**Effective hole mass and density calculated for crystals of four elements**

What follows is a table of 13 crystals of four elements. The effective hole mass and density given for each were calculated in VASP 6.6.1 with PBEsol.

| crystal | structure | hole mass (mₑ) | density (g/cm³) |
|---|---|---|---|
| NbAlPb2O6 | P4/mmm | 0.44 | 8.634 |
| TaSn2BiO6 | Amm2 | 0.66 | 7.436 |
| VBi2PO8 | I-4 | 1.05 | 7.159 |
| ScTaSn2O6 | Fm-3m | 0.37 | 7.046 |
| AlAuPt2F12 | P-1 | 2.92 | 6.555 |
| TaNbAl2O8 | Pnc2 | 1.45 | 6.289 |
| MgZnCd2Te4 | P222_1 | 0.22 | 5.298 |
| ScAl3Ga2N6 | C2/m | 0.61 | 5.267 |
| CaZrAl2O6 | R32 | 0.97 | 4.763 |
| YAl4InN6 | Cm | 1.33 | 4.459 |
| AlGa5As2P4 | Cm | 0.19 | 4.288 |
| MgCu2SnS4 | I-4 | 0.27 | 4.087 |
| RbYBr2Cl2 | R3m | 1.18 | 3.600 |

The density and the effective hole mass do not appear to be related in any clear way for these crystals. Among the 6 crystals that contain oxygen, the mean density is 6.888 g/cm³. The remaining crystals have a mean of 4.793 g/cm³. The highest density in the table belongs to NbAlPb2O6 (8.634 g/cm³), the lowest to RbYBr2Cl2 (3.600 g/cm³).